For 10 crystals of space group R-3m I have put together the volume per atom and density below. None of these numbers are measured. They come from r2SCAN calculations run in GPAW. I should add that the mean atomic mass was not calculated in the runs. You get it from the formula alone.

| crystal | volume per atom (Å³) | density (g/cm³) | mean atomic mass (u) |
|---|---|---|---|
| Ga4C | 18.767 | 5.15 | 58 |
| AlCu4 | 12.235 | 7.63 | 56 |
| Cs4HgP2 | 45.442 | 4.15 | 113 |
| B13N2 | 7.141 | 2.61 | 11 |
| Pb2SeS | 27.926 | 7.81 | 131 |
| K4HgP2 | 35.452 | 2.80 | 60 |
| CoCuO2 | 9.856 | 6.51 | 39 |
| TaCu | 15.419 | 13.17 | 122 |
| Rb4HgP2 | 40.250 | 3.56 | 86 |
| Al4CoNi2 | 12.865 | 5.24 | 41 |

The volume per atom ranges from 7.141 Å³ for B13N2 up to 45.442 Å³ for Cs4HgP2. The volume per atom and the mean atomic mass mostly move together in this table, with a larger volume per atom usually meaning a higher mean atomic mass. Compare K4HgP2 with TaCu: the volume per atom is 35.452 Å³ for K4HgP2 and 15.419 Å³ for TaCu, so K4HgP2 has the larger volume per atom. Even so, its mean atomic mass of 60 u is lower than the 122 u of TaCu. Averaged over the 3 crystals that contain phosphorus, the volume per atom is 40.381 Å³. For the remaining crystals the mean is 14.887 Å³. Look at K4HgP2 35.452 Å³, Rb4HgP2 40.250 Å³, Cs4HgP2 45.442 Å³, where just one element goes down the periodic table within its group. The volume per atom increases throughout.